### Crystals of space group I-4m2: elastic constant C13, elastic constant C44, estimated Vickers hardness and minimum optical phonon frequency

Using tblite with GFN1-xTB, we obtained the elastic constant C13, elastic constant C44, estimated Vickers hardness and minimum optical phonon frequency of 13 crystals of space group I-4m2, listed in the table below.

| crystal | C13 (GPa) | C44 (GPa) | estimated Vickers hardness (GPa) | min. optical phonon at Γ (cm⁻¹) |
|---|---|---|---|---|
| AlIn2AsP2 | 55.0 | 26.4 | 3.4 | 32.3 |
| Ga5As4P | 44.1 | 37.2 | 4.5 | 51.5 |
| Ge4C | 64.8 | 44.9 | 6.6 | 45.0 |
| Al2GaAsP2 | 52.9 | 45.1 | 5.2 | 77.6 |
| Al5AsP4 | 53.4 | 47.2 | 5.5 | 70.7 |
| Si4SnC5 | 134.3 | 142.0 | 18.1 | 119.6 |
| B5SbAs2P2 | 89.2 | 134.9 | 17.8 | 97.2 |
| Al2In3P5 | 58.1 | 35.9 | 4.2 | 48.5 |
| Si4GeSn | 63.0 | 36.5 | 4.9 | 56.0 |
| Al2GaAs3 | 51.3 | 38.0 | 4.3 | 59.3 |
| AlIn2P3 | 58.0 | 35.7 | 4.2 | 56.0 |
| AlGa2AsP2 | 48.8 | 44.6 | 5.3 | 72.1 |
| Al3AsP2 | 54.0 | 45.5 | 5.3 | 81.7 |

At the top of the minimum optical phonon frequency range stands Si4SnC5 with 119.6 cm⁻¹. At the bottom stands AlIn2AsP2 with 32.3 cm⁻¹. The table shows a tendency for the minimum optical phonon frequency to rise along with the elastic constant C44. Compare Ge4C and Si4GeSn: the elastic constant C44 is 44.9 GPa for Ge4C and 36.5 GPa for Si4GeSn, while the minimum optical phonon frequency is 45.0 cm⁻¹ and 56.0 cm⁻¹. Against the tendency, the minimum optical phonon frequency of Ge4C is lower. Crystals that contain indium (3 in the table) reach a mean minimum optical phonon frequency of 45.6 cm⁻¹, compared with 73.1 cm⁻¹ for the rest.